### Change in volume per atom, distance to the site's neighbours and density of states near the Fermi level computed for point defects in crystals that contain selenium

The table lists 8 point defects in crystals that contain selenium with their change in volume per atom, distance to the site's neighbours and density of states near the Fermi level. Every value comes from my rVV10 calculations in the unnamed code.

```
crystal,crystal structure,defect,change in volume (%),mean distance to neighbours (Å),DOS within 0.4 eV of the Fermi level (states/eV per atom)
VSe2,CdI2 type,"I-doped, cell of 27 atoms",2.299,2.821,0.69
TaSe2,P-6m2,"P-doped, cell of 36 atoms",-0.466,2.472,0.69
ZrTiSe4,P2/m,25% Bi,5.999,3.058,0.58
Ta2W2Te3Se2S3,P3m1,25% Bi,2.938,3.142,0.48
Bi3Se4,R-3m,"I-doped, cell of 28 atoms",2.180,3.327,0.47
NbWSe4,P-6m2,"Ta-doped, cell of 24 atoms",0.092,2.613,0.39
PtSe2,CdI2 type,16.7% Mg,0.452,2.702,0.35
Hf5Te3Se7,P3m1,"Sn-doped, cell of 45 atoms",1.203,2.958,0.24
```

The spread in distance to the site's neighbours is set by I-doped Bi3Se4, at 3.327 Å, and P-doped TaSe2, at 2.472 Å. As far as I can see, distance to the site's neighbours and change in volume per atom tend to rise together here. I-doped Bi3Se4 and ZrTiSe4 with 25% Bi don't fit the trend. Although I-doped Bi3Se4 has the larger distance to the site's neighbours (3.327 Å versus 3.058 Å), its change in volume per atom is smaller: 2.180 % against 5.999 %.